### Calculated outward shift of the neighbours and maximum shift of a host atom for point defects in crystals that contain iridium

The table below lists the outward shift of the neighbours and maximum shift of a host atom of 13 point defects in crystals that contain iridium, calculated with SevenNet-l3i5 in SevenNet.

```
crystal     crystal structure                                                                                        defect  mean outward shift of neighbours (Å)  max. shift of a host atom (Å)
IrRu                  WC type                                                           Ru-on-Ir antisite, cell of 36 atoms                                -0.004                           0.01
Ir                        fcc                                                                  Ir vacancy, cell of 26 atoms                                -0.036                           0.04
LuIr                CsCl type                                                                  Ir vacancy, cell of 31 atoms                                 0.014                           0.04
Ti3Ir                   Pm-3n                                                           Ir-on-Ti antisite, cell of 32 atoms                                 0.005                           0.07
Cu6RhIr                 P-6m2                                             Rh-on-Cu antisite (site 1 of 2), cell of 24 atoms                                 0.025                           0.09
ZrTaIr2Si2             Pmn2_1                                                    Ir vacancy (site 2 of 2), cell of 23 atoms                                -0.072                           0.09
LaIrSi3                  I4mm                                                    Si vacancy (4-fold site), cell of 24 atoms                                 0.102                           0.12
IrWO5                    Amm2                                            O vacancy (next to 2 Ir and 1 W), cell of 27 atoms                                -0.004                           0.12
IrRuO4                   Cmmm  O vacancy (next to 2 Ir and 1 Ru), −1.5% biaxial strain in the (100) plane, cell of 23 atoms                                -0.032                           0.15
IrO2                 P4_2/mnm                                                                  Ir vacancy, cell of 23 atoms                                 0.120                           0.17
LiBeCuIr                F-43m                                                           Li-on-Be antisite, cell of 32 atoms                                 0.107                           0.18
Ir3WO8                   Immm                                                    Ir vacancy (site 1 of 2), cell of 23 atoms                                 0.144                           0.21
TiIrO4                P-42_1m                                                                  Ir vacancy, cell of 23 atoms                                 0.108                           0.23
```

Of all entries, the Ir vacancy in TiIrO4 had the largest maximum shift of a host atom (0.23 Å) and the Ru-on-Ir antisite in IrRu the smallest (0.01 Å). Crystals with a larger maximum shift of a host atom generally had a larger outward shift of the neighbours as well.

The trend did not hold for the O vacancy in IrRuO4 compared with the Ir vacancy in LuIr. Although the O vacancy in IrRuO4 had the larger maximum shift of a host atom (0.15 Å versus 0.04 Å), its outward shift of the neighbours (-0.032 Å) was smaller than that of the Ir vacancy in LuIr (0.014 Å). Another departure from the tendency was recorded for the Ir vacancy in ZrTaIr2Si2 against the Ru-on-Ir antisite in IrRu. Although the Ir vacancy in ZrTaIr2Si2 had the larger maximum shift of a host atom of the two (0.09 Å versus 0.01 Å), its outward shift of the neighbours was smaller than that of the Ru-on-Ir antisite in IrRu (-0.072 Å versus -0.004 Å). The 5 crystals that contain oxygen had a mean maximum shift of a host atom of 0.18 Å, the others one of 0.08 Å.